For 14 crystals that contain fluorine, the mean nearest-neighbour distance and density were calculated with PET-OMat-S using UPET 0.3.1, and the values are given below. Unlike the other columns, the mean atomic mass follows directly from the formula.

| crystal | structure | mean atomic mass (u) | mean nearest-neighbour distance (Å) | density (g/cm³) |
|---|---|---|---|---|
| MgF2 | P3_121 | 20.77 | 1.8848 | 1.540 |
| NaLiSb2F12 | R-3m | 31.34 | 1.9506 | 3.017 |
| Na2VF6 | C2/m | 23.43 | 1.9574 | 2.614 |
| MnCuF4 | Cmmm | 32.41 | 2.0126 | 4.293 |
| ZrFeF6 | Fm-3m | 32.63 | 2.0335 | 3.117 |
| Sn2OF5 | C2/m | 43.55 | 2.0368 | 4.793 |
| Cs2NiF6 | Fm-3m | 48.72 | 2.1229 | 3.925 |
| Al3C2F | P-4m2 | 20.66 | 2.1346 | 3.134 |
| MgZnF4 | I4_1/amd | 27.61 | 2.1756 | 4.292 |
| K3ScF6 | Fm-3m | 27.62 | 2.3169 | 2.440 |
| Rb2InCuF6 | Fm-3m | 46.33 | 2.3358 | 4.619 |
| Cs2TlMoF6 | Fm-3m | 68.01 | 2.4217 | 5.110 |
| LaF3 | P6_3/m | 48.98 | 2.4324 | 4.825 |
| CsCdIF2 | Pmmm | 82.04 | 2.6681 | 4.885 |

For CsCdIF2 a mean nearest-neighbour distance of 2.6681 Å was obtained, the largest in the set, and for MgF2 one of 1.8848 Å, the smallest. Crystals with a larger mean nearest-neighbour distance tend to have a higher density as well. Against the trend, a larger mean nearest-neighbour distance is found for K3ScF6 than for MnCuF4 (2.3169 Å and 2.0126 Å), whereas the density of K3ScF6 is lower: 2.440 g/cm³, compared with 4.293 g/cm³. Although ZrFeF6 and Sn2OF5 have almost equal mean nearest-neighbour distances (2.0335 Å and 2.0368 Å), their densities are clearly different, at 3.117 g/cm³ and 4.793 g/cm³.